# Crystals that contain oxygen: minimum direct gap and effective electron mass

The table lists the minimum direct gap and effective electron mass of 9 crystals that contain oxygen, calculated with PBEsol in VASP.

```
crystal        structure  minimum direct gap (eV)  electron mass (mₑ)
SiCO4                 C2                      4.8                 3.5
Zr3GeO8            P-43m                      4.1                 2.1
LaSc3O6             Imm2                      3.6                 1.7
La2TaSbO8             Cm                      3.5                 1.5
CaLiSnHO4           P2_1                      2.7                 0.4
NaNO2               Imm2                      2.6                 2.8
Ca3ZnO4             Pmm2                      2.1                 0.4
ScAlGa4In2O12         P1                      2.1                 0.3
LaScPbO4            I4mm                      2.1                 0.5
```

The largest effective electron mass belongs to SiCO4 (3.5 mₑ), the smallest to ScAlGa4In2O12 (0.3 mₑ). Crystals with a larger effective electron mass mostly have a larger minimum direct gap as well. The trend fails for NaNO2 against LaSc3O6. With the larger effective electron mass (2.8 mₑ against 1.7 mₑ), NaNO2 has the smaller minimum direct gap (2.6 eV against 3.6 eV).